# Computed bulk modulus, Young's modulus and mean nearest-neighbour distance of selected crystals of space group Imma

Listed here are 8 crystals of space group Imma together with their bulk modulus, Young's modulus and mean nearest-neighbour distance. The values come from PET-OMat-S calculations run in UPET.

| crystal | bulk modulus (GPa) | Young's modulus (GPa) | mean nearest-neighbour distance (Å) |
|---|---|---|---|
| ZnSiH6 | 24.8 | 40.5 | 1.62 |
| Li2ZrTi | 29.6 | 40.9 | 2.92 |
| ZnSnH6 | 23.6 | 43.6 | 1.83 |
| ZnGeH6 | 27.0 | 43.8 | 1.69 |
| TiSnSe4 | 32.3 | 46.3 | 2.62 |
| NaMnFeO4 | 119.7 | 120.1 | 2.00 |
| NbCoCu | 179.1 | 201.5 | 2.54 |
| VRu | 234.0 | 263.2 | 2.55 |

The Young's modulus is highest for VRu and lowest for ZnSiH6, with values of 263.2 GPa and 40.5 GPa. On the whole, the bulk modulus and the Young's modulus rise together: a higher bulk modulus mostly goes with a higher Young's modulus. One exception is ZnSiH6. Its bulk modulus of 24.8 GPa is higher than the 23.6 GPa of ZnSnH6, but its Young's modulus, 40.5 GPa, is lower than that of ZnSnH6, 43.6 GPa.